UPET calculations at the PET-OMat-S level were carried out for 9 films that contain cobalt, and the resulting surface energy and mean nearest-neighbour distance are tabulated below.

| crystal | crystal structure | film | surface energy (J/m²) | mean nearest-neighbour distance (Å) |
|---|---|---|---|---|
| CoSi(110) | CsCl type | 11.8 Å | 0.819 | 2.3571 |
| Fe2CoNi(001) | Cmcm | 8.2 Å | 2.066 | 2.4096 |
| Fe2Co(010) | Fmmm | 9.9 Å | 2.389 | 2.4307 |
| Fe3Co2(001) | I4/mmm | 14.1 Å | 2.688 | 2.4407 |
| CoNiPt(11-20) | P3m1 | 5.2 Å | 2.261 | 2.4447 |
| TiCo2Hg(110) | Heusler | 6.4 Å | 1.454 | 2.4899 |
| CoNi2Pd2(110) | I4mm | 5.6 Å | 1.877 | 2.5012 |
| Mn2CoPd(110) | P4/mmm | 6.2 Å | 1.803 | 2.5181 |
| GaCoAgAu(110) | P4mm | 4.1 Å | 0.923 | 2.5500 |

For these crystals, the surface energy cannot be judged from the mean nearest-neighbour distance, as no clear trend is seen. When the 3 crystals that contain iron are taken separately, their mean surface energy is 2.381 J/m², against 1.523 J/m² for all others.